**Computed distance to the site's neighbours and change in volume per atom, point defects in crystals that contain phosphorus**

The table lists the distance to the site's neighbours and change in volume per atom of 16 point defects in crystals that contain phosphorus, calculated with PET-OMat-S in UPET.

```
crystal        crystal structure                                                              defect  mean distance to neighbours (Å)  change in volume (%)
P3N5                        Imm2                                          Si-doped, cell of 32 atoms                            1.706                 0.882
BPO4                         I-4                                          Hg-doped, cell of 48 atoms                            2.163                 5.594
Al5GaP6                     C222                                                              20% Si                            2.304                −1.997
InCuPI                I2_12_12_1                                                            12.5% Zn                            2.355                 1.538
Al4AsP3                       Pm                                                              25% Zn                            2.416                −0.518
Ga4As3P                    P-43m                                          Ge-doped, cell of 32 atoms                            2.473                 0.446
PtP2                        Pa-3                                          Te-doped, cell of 48 atoms                            2.525                 1.713
Al2AsP                      P3m1                                          Cd-doped, cell of 48 atoms                            2.561                 1.034
TaNbAsP                     Imm2                                                            11.1% Si                            2.592                 0.338
Ga5As4P                       Cm                                          Se-doped, cell of 50 atoms                            2.592                 0.431
In3SbAsP                      Cm                                                             16.7% S                            2.737                −1.188
Al4In4Sb3AsP4                R3m                                          Pb-doped, cell of 32 atoms                            2.768                 1.117
In4As3P                     Amm2                                                            16.7% Sn                            2.785                 3.156
Mg3P2                       Ia-3                                          Te-doped, cell of 40 atoms                            2.884                 1.972
LiPSe2                        Cc  I-doped, +2.4% biaxial strain in the (100) plane, cell of 32 atoms                            2.937                 0.032
AlP                  zinc blende                                                            12.5% Br                            2.990                 3.986
```

Change in volume per atom and distance to the site's neighbours do not appear to be linked in any clear way here. At 5.594 %, the change in volume per atom of Hg-doped BPO4 is the largest in the table. At −1.997 %, that of Al5GaP6 with 20% Si is the smallest.